Change in volume per atom and distance to the site's neighbours computed for zinc-doped crystals

Calculations with r2SCAN in the unnamed code give the change in volume per atom and distance to the site's neighbours of the 7 zinc-doped crystals shown in the table.

\begin{tabular}{lrrrr}
\hline
crystal & crystal structure & defect & change in volume (\%) & mean distance to neighbours (Å) \\
\hline
Al2Ga4P5N & C2 & Zn-doped, cell of 36 atoms & -0.04 & 2.0680 \\
Hg3TeS2 & P3m1 & Zn-doped, cell of 24 atoms & -2.12 & 2.4817 \\
Sc2GaInO6 & R3 & Zn-doped, cell of 40 atoms & 0.63 & 2.0889 \\
InSn & CsCl type & Zn-doped, cell of 32 atoms & -0.36 & 2.9001 \\
AlIn3N4 & Pm & Zn-doped, cell of 32 atoms & 0.95 & 2.0855 \\
Li2MnCoP2 & P-4m2 & Zn-doped, cell of 48 atoms & 0.60 & 2.3687 \\
GaCuHg2Se4 & I-4 & Zn-doped, cell of 40 atoms & -0.26 & 2.4491 \\
\hline
\end{tabular}

Crystals with a larger change in volume per atom tend to have a smaller distance to the site's neighbours. Compare Zn-doped Sc2GaInO6 and Zn-doped Al2Ga4P5N: the change in volume per atom is 0.63 % for Zn-doped Sc2GaInO6 and -0.04 % for Zn-doped Al2Ga4P5N, so Zn-doped Sc2GaInO6 has the larger change in volume per atom. Its distance to the site's neighbours, however, is larger: 2.0889 Å against 2.0680 Å. Reading down the distance to the site's neighbours column, the largest value is that of Zn-doped InSn, 2.9001 Å, and the smallest value is that of Zn-doped Al2Ga4P5N, 2.0680 Å. For the 3 entries that contain gallium, the distance to the site's neighbours averages 2.2020 Å. For all other entries it averages 2.4590 Å.